## Results for crystals that contain sulfur, density, band gap and maximum zone-centre phonon frequency without LO shift

The table lists the density, band gap and maximum zone-centre phonon frequency without LO shift of 14 crystals that contain sulfur. All values were calculated with PBE+D3(BJ) in CP2K 2026.2.

```
crystal,structure,density (g/cm³),band gap (eV),"max. phonon at Γ, no LO shift (cm⁻¹)"
LiAgS,half-Heusler,4.8,0.597,279.4
AlPTe2S2,C2,3.6,0.392,504.6
Ga2TeS2,I4/mmm,5.6,0.000,279.5
CdPbS2,R3m,5.2,1.211,277.4
Hg6SeS5,P-4m2,7.5,0.000,263.2
Hg6Te3SeS2,P31m,7.6,0.000,247.2
Sb2TeS2,I4/mmm,5.7,0.000,298.5
ZnHgTeS,P-4m2,6.5,0.000,260.9
Cd3HgSe2S2,Pmm2,5.8,0.306,269.0
ZnS,rock salt,5.1,0.000,103.4
Li2S,antifluorite,1.7,3.708,421.3
LiAlS2,R3m,2.1,1.664,571.4
Zn4CdTe2S3,R3m,5.0,0.325,343.4
SnS2,P4_2/nmc,4.0,0.728,370.1
```

At the top of the range in maximum zone-centre phonon frequency without LO shift stands LiAlS2, with 571.4 cm⁻¹. At the bottom stands ZnS, with 103.4 cm⁻¹. Crystals with a higher maximum zone-centre phonon frequency without LO shift mostly have a lower density. This is a tendency, not a strict rule. Against this tendency, the density of Cd3HgSe2S2 (5.8 g/cm³) is higher than that of ZnS (5.1 g/cm³), although Cd3HgSe2S2 has a higher maximum zone-centre phonon frequency without LO shift (269.0 cm⁻¹ against 103.4 cm⁻¹). The crystals that contain lithium number 3. A mean maximum zone-centre phonon frequency without LO shift of 424.0 cm⁻¹ is found for them, against 292.5 cm⁻¹ for the rest.

With PBE+D3(BJ), band gaps usually come out smaller than measured values. These results do not establish that all of the crystals can be made. Some exist only on paper.